### Point defects in crystals that contain cadmium and their defect formation energy, maximum shift of a host atom and outward shift of the neighbours

The defect formation energy, maximum shift of a host atom and outward shift of the neighbours were calculated for 13 point defects in crystals that contain cadmium. The method is PET-MAD-S 1.6. The program is UPET.

| crystal | crystal structure | defect | defect formation energy (eV) | max. shift of a host atom (Å) | mean outward shift of neighbours (Å) |
|---|---|---|---|---|---|
| Cd2NF | R-3m | F vacancy, cell of 27 atoms | 4.53 | 0.2 | -0.004 |
| Lu2CdS4 | spinel | S vacancy, cell of 27 atoms | 3.85 | 1.2 | -0.257 |
| CdPd5As | P4/mmm | Pd-on-As antisite, cell of 28 atoms | 3.27 | 0.1 | 0.102 |
| Cd4TeSe2S | P3m1 | Cd vacancy (next to 3 Se and 1 Te), cell of 31 atoms | 2.93 | 0.3 | -0.220 |
| Cd3Se2S | P-3m1 | S vacancy, cell of 23 atoms | 2.65 | 0.1 | 0.149 |
| CdPb3Te2Se2 | R-3m | Se-on-Pb antisite (next to 6 Se), cell of 32 atoms | 2.34 | 0.4 | 0.009 |
| CdSnAs2 | I-42d | Cd vacancy, cell of 31 atoms | 2.22 | 0.3 | -0.298 |
| Cd4Te2SeS | Pm | Te vacancy (site 1 of 2), cell of 31 atoms | 2.04 | 0.9 | -0.322 |
| ZnCd2HgSe4 | P3m1 | Se vacancy (next to 1 Cd and 3 Hg), cell of 31 atoms | 1.65 | 1.1 | -0.127 |
| CdPbTeSe | R3m | Pb vacancy, −0.5% biaxial strain in the (0001) plane, cell of 27 atoms | 1.57 | 0.2 | 0.125 |
| Cd2HgSeS2 | P3m1 | Hg-on-Cd antisite (next to 4 S), cell of 24 atoms | 1.20 | 0.0 | 0.021 |
| Mg2Cd3Ag3 | P-6m2 | Cd vacancy, cell of 23 atoms | 0.74 | 0.2 | -0.060 |
| CdPb3Se3S | R3m | Pb-on-Cd antisite, cell of 32 atoms | 0.11 | 0.1 | 0.134 |

The maximum shift of a host atom ranges from 0.0 Å for the Hg-on-Cd antisite in Cd2HgSeS2 to 1.2 Å for the S vacancy in Lu2CdS4. Crystals with a larger outward shift of the neighbours mostly have a smaller maximum shift of a host atom. The Se vacancy in ZnCd2HgSe4 is an exception. Its outward shift of the neighbours is larger than that of the Cd vacancy in CdSnAs2 (-0.127 Å against -0.298 Å). But its maximum shift of a host atom is larger: 1.1 Å against 0.3 Å. The defects are neutral. Their energies are for atoms exchanged with the pure elements.